# Comparing linear thermal expansion coefficient at 300 K, Young's modulus and formation energy across crystals of three elements

The table below gives the linear thermal expansion coefficient at 300 K, Young's modulus and formation energy for 7 crystals of three elements. All numbers come from PET-OMAD-S calculations run in UPET 0.3.1.

```
crystal   structure  linear thermal expansion at 300 K (×10⁻⁶/K)  Young's modulus (GPa)  formation energy (eV/atom)
InB3P4        P-43m                                            3                    179                      0.0179
Al3Sb2P        Imm2                                            4                     80                     -0.2373
LaAgPb2      P4/nmm                                           21                     53                     -0.3822
GaAlSb2       I-42d                                            6                     71                     -0.1183
KCdSb        P4/nmm                                           29                     32                     -0.3975
LaSn2Pb      P4/mmm                                           15                     41                     -0.5121
LiSc3Pd4      Im-3m                                           16                     79                     -0.7910
```

Among these crystals, the linear thermal expansion coefficient at 300 K is largest for KCdSb, with 29 ×10⁻⁶/K. It is smallest for InB3P4, with 3 ×10⁻⁶/K. The columns for Young's modulus and linear thermal expansion coefficient at 300 K show a trend. The linear thermal expansion coefficient at 300 K mostly decreases as the Young's modulus increases. Comparing LaAgPb2 and LaSn2Pb shows an exception. The Young's modulus is higher for LaAgPb2 (53 GPa) than for LaSn2Pb (41 GPa). The linear thermal expansion coefficient at 300 K, however, is larger for LaAgPb2 (21 ×10⁻⁶/K) than for LaSn2Pb (15 ×10⁻⁶/K). Al3Sb2P has a Young's modulus of 80 GPa, and LiSc3Pd4 has 79 GPa. These are nearly the same. Their values of linear thermal expansion coefficient at 300 K, 4 ×10⁻⁶/K and 16 ×10⁻⁶/K, are clearly different.